**Table of formation energy, minimum optical phonon frequency, volume per atom and density for crystals with the Heusler structure that contain tin**

Below are formation energy, minimum optical phonon frequency, volume per atom and density for 14 crystals with the Heusler structure that contain tin. Every value is a calculated result. The calculations used PBEsol and were run in VASP.

| crystal | formation energy (eV/atom) | min. optical phonon at Γ (cm⁻¹) | volume per atom (Å³) | density (g/cm³) |
|---|---|---|---|---|
| LiSnPb2 | -0.088 | 55 | 26.2 | 8.6 |
| YAu2Sn | -0.728 | 74 | 20.8 | 12.0 |
| ZnAg2Sn | 0.087 | 78 | 18.2 | 9.1 |
| HfAu2Sn | -0.325 | 83 | 19.3 | 14.9 |
| YAg2Sn | -0.422 | 94 | 20.6 | 8.5 |
| LiGa2Sn | -0.083 | 95 | 20.0 | 5.5 |
| MnAg2Sn | 0.174 | 103 | 17.7 | 9.1 |
| Ag2PdSn | -0.106 | 105 | 17.3 | 10.6 |
| YCu2Sn | -0.404 | 114 | 17.5 | 8.0 |
| HfNi2Sn | -0.553 | 118 | 14.8 | 11.6 |
| LiNi2Sn | -0.298 | 155 | 13.0 | 7.8 |
| Ni2PdSn | -0.268 | 158 | 13.6 | 10.5 |
| CoRu2Sn | 0.164 | 180 | 14.3 | 11.1 |
| ZrFe2Sn | -0.317 | 205 | 14.6 | 9.1 |

In this table, a larger volume per atom tends to go with a lower minimum optical phonon frequency. The tendency has exceptions. The tendency does not hold for every pair. For ZrFe2Sn, the volume per atom is larger than for LiNi2Sn (14.6 Å³ and 13.0 Å³), but the minimum optical phonon frequency is higher (205 cm⁻¹ and 155 cm⁻¹). Going down the group in the series YCu2Sn 114 cm⁻¹, YAg2Sn 94 cm⁻¹, YAu2Sn 74 cm⁻¹, the minimum optical phonon frequency decreases at every step. The minimum optical phonon frequency is highest for ZrFe2Sn (205 cm⁻¹) and lowest for LiSnPb2 (55 cm⁻¹). For HfNi2Sn the volume per atom is 14.8 Å³, and for ZrFe2Sn it is 14.6 Å³. These are close. The minimum optical phonon frequency is 118 cm⁻¹ and 205 cm⁻¹, which is a clear difference.